**Maximum gap near the Fermi level and substitution energy of silicon-doped crystals**

Calculated with PBE in Quantum ESPRESSO, the maximum gap near the Fermi level and substitution energy of 17 silicon-doped crystals are summarized in the following table.

| crystal | crystal structure | defect | max. gap near the Fermi level (eV) | substitution energy (eV) |
|---|---|---|---|---|
| ZrHf2TiO8 | I-4 | Si-doped, cell of 48 atoms | 3.4 | 1.07 |
| ScNiSb | half-Heusler | Si-doped, cell of 24 atoms | 0.3 | 0.71 |
| AlInP2 | R3m | Si-doped, cell of 28 atoms | 1.4 | 0.79 |
| AlGaIn2O6 | P-6m2 | Si-doped, cell of 30 atoms | 1.5 | -0.90 |
| ScAlGa2O6 | R3 | Si-doped, cell of 40 atoms | 3.3 | 0.28 |
| Na3BN2 | P2_1/c | Si-doped, cell of 24 atoms | 0.7 | 2.28 |
| GaAl3As4 | Pm | Si-doped, cell of 32 atoms | 0.9 | 1.45 |
| ScGa2InO6 | R3 | Si-doped, cell of 40 atoms | 2.5 | -0.40 |
| C | diamond | Si-doped, cell of 54 atoms | 3.8 | 4.27 |
| Al2Ga3N5 | I-4m2 | Si-doped, cell of 50 atoms | 2.4 | 0.05 |
| Ga6AsP5 | R3 | Si-doped, cell of 24 atoms | 0.8 | 1.36 |
| AlGa3O6 | R3 | Si-doped, cell of 40 atoms | 2.7 | 2.87 |
| Zn2GeSnO6 | R3 | Si-doped, cell of 40 atoms | 1.3 | -2.50 |
| Li3PO4 | Pmn2_1 | Si-doped, cell of 32 atoms | 5.8 | 1.91 |
| Ga4GeO8 | C2/m | Si-doped, cell of 26 atoms | 1.9 | -0.38 |
| AlCl3 | – | Si-doped, sheet, cell of 32 atoms | 2.6 | 3.46 |
| MgAlGaO4 | R3m | Si-doped, cell of 28 atoms | 1.3 | 2.99 |

Of all entries, Si-doped C has the highest substitution energy (4.27 eV) and Si-doped Zn2GeSnO6 the lowest (-2.50 eV). The maximum gap near the Fermi level and the substitution energy do not appear to be related in any systematic way here. For the 3 entries that contain indium, the mean substitution energy is -0.17 eV, against 1.42 eV for the others. Only neutral defects are treated, and their energies correspond to atoms exchanged with the pure elements.